# Values of minimum direct gap and volume per atom for crystals of 5 elements

The table lists 7 crystals of 5 elements together with their minimum direct gap and volume per atom. All values were calculated with r2SCAN0 in the unnamed code.

| crystal | minimum direct gap (eV) | volume per atom (Å³) |
|---|---|---|
| ZnAu2SnSe3S (Cm) | 1.38 | 24.869 |
| ZnCu2SnSe3S (Cm) | 1.75 | 22.191 |
| ZnAg2SnSe3S (Cm) | 1.76 | 25.288 |
| ZnCuAgSnS4 (I-4) | 2.18 | 21.317 |
| ZnCuAgGeS4 (I-4) | 2.62 | 19.975 |
| TiZnCuAgS4 (I-4) | 2.98 | 20.343 |
| ZnCuAgSiS4 (I-4) | 3.42 | 19.374 |

For the volume per atom, the two ends of the range are ZnAg2SnSe3S and ZnCuAgSiS4. ZnAg2SnSe3S sits at the top with 25.288 Å³, and ZnCuAgSiS4 sits at the bottom with 19.374 Å³. The volume per atom and the minimum direct gap tend to move in opposite directions. A crystal with a larger volume per atom usually has a smaller minimum direct gap. Not every pair fits. Compare ZnAg2SnSe3S (volume per atom 25.288 Å³, minimum direct gap 1.76 eV) with ZnAu2SnSe3S (volume per atom 24.869 Å³, minimum direct gap 1.38 eV). The volume per atom is larger for ZnAg2SnSe3S, and yet the minimum direct gap is larger. Averaged over the 3 crystals that contain selenium, the volume per atom is 24.116 Å³. Averaged over all other crystals, it is 20.252 Å³.